The density of states near the Fermi level and maximum atomic spin moment of point defects in crystals that contain oxygen

This table collects calculated values of density of states near the Fermi level and maximum atomic spin moment for 6 point defects in crystals that contain oxygen. The calculations used PBE as implemented in VASP 6.6.1. The structures used here come from an earlier relaxation with PBEsol.

```json
[
  {"crystal": "CdNi2O4", "crystal structure": "I4_1/a", "defect": "Li-doped, cell of 28 atoms", "DOS within 0.4 eV of the Fermi level (states/eV per atom)": 0.37, "max. spin moment of an atom (μB)": 0.68},
  {"crystal": "CaIrO3", "crystal structure": "Cmcm", "defect": "Ta-doped, cell of 30 atoms", "DOS within 0.4 eV of the Fermi level (states/eV per atom)": 0.37, "max. spin moment of an atom (μB)": 0.52},
  {"crystal": "LiMg6MnO8", "crystal structure": "P4/mmm", "defect": "H-doped, cell of 32 atoms", "DOS within 0.4 eV of the Fermi level (states/eV per atom)": 0.08, "max. spin moment of an atom (μB)": 4.03},
  {"crystal": "MnInO3", "crystal structure": "P6_3/mmc", "defect": "12.5% Sn", "DOS within 0.4 eV of the Fermi level (states/eV per atom)": 0.17, "max. spin moment of an atom (μB)": 3.78},
  {"crystal": "Sr3ZrTiRuO9", "crystal structure": "P3m1", "defect": "16.7% La", "DOS within 0.4 eV of the Fermi level (states/eV per atom)": 0.21, "max. spin moment of an atom (μB)": 1.12},
  {"crystal": "SrRuO3", "crystal structure": "Imma", "defect": "16.7% N", "DOS within 0.4 eV of the Fermi level (states/eV per atom)": 0.35, "max. spin moment of an atom (μB)": 0.00}
]
```

The density of states near the Fermi level and the maximum atomic spin moment broadly run in opposite directions. Compare Li-doped CdNi2O4 with SrRuO3 with 16.7% N. The density of states near the Fermi level is 0.37 states/eV per atom for Li-doped CdNi2O4 and 0.35 states/eV per atom for SrRuO3 with 16.7% N. The maximum atomic spin moment, however, is 0.68 μB for Li-doped CdNi2O4 and 0.00 μB for SrRuO3 with 16.7% N, so it is larger for Li-doped CdNi2O4.